For 8 crystals of two elements, the maximum atomic spin moments were calculated with MVS, using VASP 6.6.1, and are given below. Structural relaxation had been done beforehand with PBEsol. The mean atomic mass in the table was not a result of the calculations but followed from the formula.

| crystal | structure | mean atomic mass (u) | max. spin moment of an atom (μB) |
|---|---|---|---|
| Gd2O3 | P-3m1 | 72 | 6.75 |
| MnCo | CsCl type | 57 | 3.31 |
| CoO | rock salt | 37 | 2.72 |
| Mn3Si | Fm-3m | 48 | 2.60 |
| CoNi7 | Fm-3m | 59 | 1.95 |
| Co5Cu3 | R-3m | 61 | 1.90 |
| MnGa4 | Im-3m | 67 | 1.11 |
| Ni5Cu3 | R-3m | 61 | 0.65 |

Within this table, no clear connection was found between the maximum atomic spin moment of a crystal and its mean atomic mass.